## Point defects in crystals that contain oxygen: maximum atomic spin moment and gap between filled and empty levels

For 10 point defects in crystals that contain oxygen, the maximum atomic spin moment and gap between filled and empty levels were calculated with optB88-vdW using SIESTA 5.4.2, and the results are collected in the table below. The crystal structures had been relaxed with r2SCAN before these calculations were carried out.

```
crystal     crystal structure                                              defect  max. spin moment of an atom (μB)  gap between filled and empty levels (eV)
Na2MgC2O6                 R-3                          Ga-doped, cell of 44 atoms                              0.15                                       0.0
Ba3In2SeO5             P4/mmm                           P-doped, cell of 44 atoms                              0.67                                       0.0
LiTaO3                    R3c                          Se-doped, cell of 40 atoms                              0.51                                       0.0
YAlO3                    Pnma                          Sn-doped, cell of 40 atoms                              0.33                                       0.1
V2O5                     Pmmn                          Ru-doped, cell of 28 atoms                              0.50                                       0.3
VSeO4                  P2_1/c  O vacancy (next to 1 Se and 2 V), cell of 47 atoms                              0.99                                       0.3
Mg2Zn3O5                 Imm2                          Mn-doped, cell of 30 atoms                              4.37                                       0.5
Ca2VO3                   C2/m  O vacancy (next to 3 Ca and 3 V), cell of 47 atoms                              2.43                                       0.8
BiFeO3                    R3c                          Cr-doped, cell of 40 atoms                              3.62                                       0.8
GeO2                 P4_12_12                        Ge vacancy, cell of 23 atoms                              0.92                                       1.2
```

- As the gap between filled and empty levels becomes larger, the maximum atomic spin moment mostly becomes larger too, with some exceptions.
- The trend does not hold everywhere. Compare the Ge vacancy in GeO2 and Mn-doped Mg2Zn3O5, with a gap between filled and empty levels of 1.2 eV and 0.5 eV respectively. Although the Ge vacancy in GeO2 has the larger gap between filled and empty levels, its maximum atomic spin moment of 0.92 μB is smaller than the 4.37 μB found for Mn-doped Mg2Zn3O5.
- A further exception is Sn-doped YAlO3 compared with P-doped Ba3In2SeO5: Sn-doped YAlO3 has the larger gap between filled and empty levels (0.1 eV against 0.0 eV), yet its maximum atomic spin moment is smaller (0.33 μB against 0.67 μB).